### Calculated density of states near the Fermi level and work function of films with (100) faces

The table below collects the density of states near the Fermi level and work function for 8 films with (100) faces. Every value comes from a PBE calculation carried out in CP2K. The calculations start from crystal structures that had previously been relaxed with PBEsol.

\begin{tabular}{lrrrr}
\hline
crystal & crystal structure & film & DOS within 0.2 eV of the Fermi level (states/eV per atom) & work function (eV) \\
\hline
VO2(100) & rutile & 4.5 Å & 0.4 & 5.5 \\
PtRuRe2Si2(100) & Pmn2\_1 & 5.9 Å & 0.6 & 5.1 \\
InAu3(100) & Pmmn & 4.7 Å & 0.4 & 4.7 \\
WSiGe(100) & C2/m & 12.4 Å & 0.5 & 4.6 \\
ZnAlPd4(100) & Pmn2\_1 & 8.1 Å & 0.4 & 4.5 \\
WMoN2(100) & Imm2 & 8.5 Å & 0.6 & 4.5 \\
LaRu2As2(100) & I4/mmm & 8.4 Å & 0.7 & 4.0 \\
Nb3V(100) & Pmma & 4.8 Å & 0.9 & 3.8 \\
\hline
\end{tabular}

The work functions and densities of states near the Fermi level in the table broadly move in opposite directions, so that a crystal with a larger work function usually has a lower density of states near the Fermi level. One departure from this trend is PtRuRe2Si2(100): its work function of 5.1 eV is larger than that of ZnAlPd4(100) (4.5 eV), yet its density of states near the Fermi level, 0.6 states/eV per atom, is higher than the 0.4 states/eV per atom of ZnAlPd4(100).